Table of mean nearest-neighbour distance, transverse speed of sound and elastic constant C44 for crystals with the zinc-blende structure

Here we look at 9 crystals with the zinc-blende structure. Their mean nearest-neighbour distance, transverse speed of sound and elastic constant C44 were calculated with optB88-vdW in CP2K 2026.2 and are given in the table.

\begin{tabular}{lrrr}
\hline
crystal & mean nearest-neighbour distance (Å) & transverse speed of sound (km/s) & C44 (GPa) \\
\hline
AlN & 1.9016 & 6.3 & 187.32 \\
TaC & 2.0879 & 2.8 & 93.91 \\
ZnS & 2.3625 & 2.8 & 42.34 \\
AlP & 2.3830 & 4.7 & 64.97 \\
GaP & 2.3915 & 3.5 & 63.03 \\
AlAs & 2.4813 & 3.4 & 53.50 \\
GaAs & 2.5018 & 2.7 & 47.77 \\
CdSe & 2.6906 & 1.6 & 19.32 \\
AlSb & 2.7008 & 2.7 & 38.08 \\
\hline
\end{tabular}

The mean nearest-neighbour distance spans from 1.9016 Å for AlN to 2.7008 Å for AlSb. As a rule of thumb for this table, the mean nearest-neighbour distance is smaller in crystals whose elastic constant C44 is higher. The tendency does not hold everywhere. Compare GaP and ZnS: the elastic constant C44 is 63.03 GPa for GaP and 42.34 GPa for ZnS, while the mean nearest-neighbour distance is 2.3915 Å for GaP and 2.3625 Å for ZnS, so the mean nearest-neighbour distance of GaP is larger. Replacing one element by heavier members of its group, AlN 1.9016 Å, AlP 2.3830 Å, AlAs 2.4813 Å, AlSb 2.7008 Å, raises the mean nearest-neighbour distance each time.